# Crystals of space group Cmmm that contain silicon: density of states near the Fermi level, density and mean nearest-neighbour distance

We run GPAW with PBEsol on 8 crystals of space group Cmmm that contain silicon and report their calculated density of states near the Fermi level, density and mean nearest-neighbour distance in the table.

```
crystal,DOS within 0.2 eV of the Fermi level (states/eV per atom),density (g/cm³),mean nearest-neighbour distance (Å)
ZrTi2VSi4,0.619,4.93,2.57
VSi,0.712,5.16,2.47
TiNbSi2,0.535,5.49,2.57
ZrTi2Si2Ge,0.548,5.55,2.61
NbSi,0.519,6.51,2.58
YRhRu2Si2,0.661,7.90,2.52
Hf3TiSi4,0.277,8.00,2.60
TaWSi4,0.235,9.49,2.64
```

- The table places VSi at the top in density of states near the Fermi level, with 0.712 states/eV per atom, and TaWSi4 at the bottom, with 0.235 states/eV per atom.
- A larger mean nearest-neighbour distance tends to go with a lower density of states near the Fermi level in this set.
- ZrTi2Si2Ge and NbSi run against this tendency: ZrTi2Si2Ge has the larger mean nearest-neighbour distance of the two (2.61 Å against 2.58 Å), yet its density of states near the Fermi level, 0.548 states/eV per atom, is higher than that of NbSi, 0.519 states/eV per atom.